We calculated lattice parameter a, Young's modulus and longitudinal speed of sound for 9 crystals of space group P-43m that contain selenium with r2SCAN in VASP 6.6.1, and the results are collected in the table below.

```
crystal    a (Å)  Young's modulus (GPa)  longitudinal speed of sound (km/s)
Cd4Se3S   6.0738                     43                                3.75
Cd4SeS3   5.9465                     45                                4.03
Mg4Te3Se  6.3282                     39                                4.05
Cu3AsSe4  5.5585                     63                                4.23
Cu3PSe4   5.4760                     70                                4.42
Mg4TeSe3  6.0684                     45                                4.49
Mn3BeSe4  5.7255                     62                                4.61
Mg4Se3S   5.8662                     50                                5.08
MnBe3Se4  5.3555                     97                                5.35
```

MnBe3Se4 comes out on top for Young's modulus with 97 GPa, while Mg4Te3Se sits at the bottom with 39 GPa. Sorting by lattice parameter a mostly sorts by Young's modulus in reverse: crystals with a larger lattice parameter a generally show a lower Young's modulus. If we split the table, the 3 crystals that contain magnesium come to 45 GPa on average for Young's modulus, and the remaining ones to 63 GPa.